The formation energy and maximum zone-centre phonon frequency without LO shift of crystals of three elements

The following table summarises calculated formation energy and maximum zone-centre phonon frequency without LO shift for 9 crystals of three elements, obtained with MACE-MPA-0 in MACE 0.3.16.

<table>
<tr><th>crystal</th><th>structure</th><th>formation energy (eV/atom)</th><th>max. phonon at Γ, no LO shift (cm⁻¹)</th></tr>
<tr><td>FeCoNi2</td><td>Pmmm</td><td>-0.04</td><td>257.6</td></tr>
<tr><td>AlCuMo</td><td>Imma</td><td>-0.14</td><td>428.7</td></tr>
<tr><td>NiPd3Si8</td><td>Pmmm</td><td>-0.22</td><td>311.2</td></tr>
<tr><td>Ru2SiO</td><td>P-6m2</td><td>-0.34</td><td>427.9</td></tr>
<tr><td>Al2CuPt</td><td>P4mm</td><td>-0.55</td><td>311.0</td></tr>
<tr><td>Zn2Sn3O5</td><td>R-3m</td><td>-1.04</td><td>410.2</td></tr>
<tr><td>MgCuO2</td><td>R-3m</td><td>-1.62</td><td>481.6</td></tr>
<tr><td>NbBiO4</td><td>Cmmm</td><td>-2.12</td><td>706.7</td></tr>
<tr><td>Si2CO6</td><td>C2</td><td>-2.27</td><td>1141.5</td></tr>
</table>

Among all entries, the highest formation energy is found for FeCoNi2 and the lowest formation energy for Si2CO6, with values of -0.04 eV/atom and -2.27 eV/atom respectively. On the whole, the formation energy runs against the maximum zone-centre phonon frequency without LO shift, with crystals of higher maximum zone-centre phonon frequency without LO shift mostly showing a lower formation energy. A counterexample is provided by AlCuMo, whose maximum zone-centre phonon frequency without LO shift of 428.7 cm⁻¹ is higher than the 311.0 cm⁻¹ of Al2CuPt, while its formation energy of -0.14 eV/atom is higher than that of Al2CuPt, which is -0.55 eV/atom. Averaged over the 5 crystals that contain oxygen, the formation energy is -1.48 eV/atom, compared with -0.24 eV/atom for the others.